### Calculated change in volume per atom, density of states near the Fermi level and distance to the site's neighbours of point defects in crystals that contain aluminium

For 8 point defects in crystals that contain aluminium, the table gives the change in volume per atom, density of states near the Fermi level and distance to the site's neighbours as we calculate them with PBEsol, using VASP 6.6.1.

| crystal | crystal structure | defect | change in volume (%) | DOS within 0.4 eV of the Fermi level (states/eV per atom) | mean distance to neighbours (Å) |
|---|---|---|---|---|---|
| Al6NiPt3 | P3m1 | 16.7% Hg | 4.719 | 0.290 | 2.6353 |
| Zr2Al4C5 | R-3m | 8.33% Sn | 1.579 | 0.148 | 2.1846 |
| Al2InPN2 | P3m1 | 25% C | 1.044 | 0.189 | 2.0735 |
| Al4Ag3 | I4/mmm | 6.67% Au | 0.158 | 0.304 | 2.8872 |
| Al3Cu | C2/m | 5.56% Ga | -0.004 | 0.339 | 2.7884 |
| Sc3AlC | Pm-3m | 12.5% Ga | -0.301 | 0.360 | 3.1461 |
| MnAlGe | P4/nmm | 25% Co | -0.943 | 0.513 | 2.5741 |
| MnAl12 | Im-3 | Ni-doped, cell of 26 atoms | -1.918 | 0.405 | 2.6830 |

Sorting the rows by change in volume per atom shows that the density of states near the Fermi level mostly drops along the way, so a larger change in volume per atom tends to mean a lower density of states near the Fermi level. Al6NiPt3 with 16.7% Hg and Zr2Al4C5 with 8.33% Sn go against this tendency: Al6NiPt3 with 16.7% Hg has the larger change in volume per atom (4.719 % against 1.579 %), yet its density of states near the Fermi level is higher, 0.290 states/eV per atom against 0.148 states/eV per atom. Of all entries, MnAlGe with 25% Co shows the highest density of states near the Fermi level (0.513 states/eV per atom) and Zr2Al4C5 with 8.33% Sn the lowest density of states near the Fermi level (0.148 states/eV per atom).